Computed Young's modulus and transverse speed of sound for crystals that contain zirconium

We calculated the Young's modulus and transverse speed of sound of 14 crystals that contain zirconium. The method was MACE-MPA-0+D3(BJ), and the runs were done in MACE.

```
crystal                structure  Young's modulus (GPa)  transverse speed of sound (km/s)
Ba2Zr3HfSn2O12                Cm                  175.0                              3.24
Ba3ZrSn2O9                  Cmmm                  214.9                              3.59
CaZrO3          cubic perovskite                  210.4                              4.41
Sr2ZrPbO6                 P4/mmm                  184.1                              3.38
ZrHfGe2O8                  I-4m2                  209.6                              3.53
Mg4ZrSnO8                   P2/m                  200.6                              4.20
ZrNiGe              half-Heusler                  198.7                              3.21
Ce3ZrO8                     C2/m                  184.9                              3.16
ZrPdSn              half-Heusler                  127.4                              2.39
BaSrZrPdO6                 F-43m                  185.0                              3.38
ZrHfSN2                       Cm                  159.3                              2.74
Zr2GeSnO8                  I-42m                  198.1                              3.43
BaSrZrSnO6                  P4mm                  213.0                              3.72
BaZr2PbO6                   Pmm2                  180.8                              3.19
```

- Ba3ZrSn2O9 has the highest Young's modulus here, 214.9 GPa. ZrPdSn has the lowest, 127.4 GPa.
- The transverse speed of sound and the Young's modulus tend to move together. A higher transverse speed of sound usually comes with a higher Young's modulus. There can be exceptions.
- Ba2Zr3HfSn2O12 and Ce3ZrO8 break the pattern. The transverse speed of sound of Ba2Zr3HfSn2O12 is higher: 3.24 km/s against 3.16 km/s. But its Young's modulus is lower: 175.0 GPa against 184.9 GPa.